Formation energy and density of states near the Fermi level of crystals of space group P3m1 that contain arsenic

Below are 17 crystals of space group P3m1 that contain arsenic with their formation energy and density of states near the Fermi level. I computed every value in GPAW at the PBEsol level.

| crystal | formation energy (eV/atom) | DOS within 0.2 eV of the Fermi level (states/eV per atom) |
|---|---|---|
| CaCd2BiAs | −0.4310 | 0.050 |
| In2BAs3 | 0.1713 | 0.067 |
| InBAsP | 0.1407 | 0.082 |
| Ga2In2BiAs3 | −0.0969 | 0.127 |
| In2AsN | 0.1273 | 0.192 |
| Li2Ga2HgAs | −0.2876 | 0.192 |
| Li2AlGa2As | −0.2463 | 0.205 |
| GaSb2As3 | 0.0950 | 0.228 |
| ZnSiAs2 | −0.0539 | 0.233 |
| SrZnAl2As | −0.2872 | 0.258 |
| MgSiAs2 | −0.1082 | 0.261 |
| Al4SbAsN2 | −0.5128 | 0.272 |
| GaCuPtAs | −0.2691 | 0.362 |
| SrAl2InAs | −0.2815 | 0.401 |
| W4MoAs4C | 0.0799 | 0.482 |
| MnWAsP | −0.2945 | 0.572 |
| VMnBiAs | 0.0295 | 0.620 |

I find the highest formation energy for In2BAs3 (0.1713 eV/atom) and the lowest formation energy for Al4SbAsN2 (−0.5128 eV/atom). In this table I see no clear relation between the density of states near the Fermi level and the formation energy.